### Crystals that contain tungsten: density, volume per atom and formation energy

In this exercise we work with 12 crystals that contain tungsten, whose density, volume per atom and formation energy were computed at the PET-OMAD-S level in UPET 0.3.1. Mean atomic masses need no calculation of this kind, since they follow from the formula.

| crystal | density (g/cm³) | volume per atom (Å³) | formation energy (eV/atom) | mean atomic mass (u) |
|---|---|---|---|---|
| W2SiGeTe8 (Pmmm) | 7.407 | 27.823 | 0.2819 | 124 |
| Ta2WMoSi8 (Cmm2) | 8.654 | 13.853 | -0.5014 | 72 |
| WSiGe (Cm) | 11.136 | 14.143 | -0.2202 | 95 |
| TiRh2W (P4/mmm) | 12.637 | 14.373 | -0.4124 | 109 |
| AlW4C3 (P6_3/mmc) | 13.963 | 11.868 | 0.0915 | 100 |
| TiCuPtW (P4mm) | 14.037 | 14.502 | -0.2032 | 123 |
| TaWC2 (P-6) | 14.103 | 11.445 | -0.0282 | 97 |
| Hf3WCN3 (P4mm) | 14.308 | 11.219 | -1.2704 | 97 |
| NbW3 (P2/m) | 16.619 | 16.098 | -0.0302 | 161 |
| TaWN (P3m1) | 16.680 | 12.570 | -0.5286 | 126 |
| Pt3W2Ge (Cm) | 18.954 | 14.975 | -0.1347 | 171 |
| Re6WMo (P-6m2) | 19.521 | 14.854 | 0.1114 | 175 |

- Reading down the column, W2SiGeTe8 has the largest volume per atom, 27.823 Å³, and Hf3WCN3 the smallest, 11.219 Å³.
- Mean atomic mass and volume per atom tend to move together here, a higher mean atomic mass mostly coming with a larger volume per atom.
- Against the tendency, AlW4C3 combines a higher mean atomic mass than WSiGe (100 u against 95 u) with a volume per atom that is smaller (11.868 Å³ against 14.143 Å³).
- If only the 3 crystals that contain germanium are taken, the mean volume per atom is 18.980 Å³. Without them it is 13.420 Å³.

Calculations of this kind do not show whether all of these crystals can be made, and some of them exist only on paper.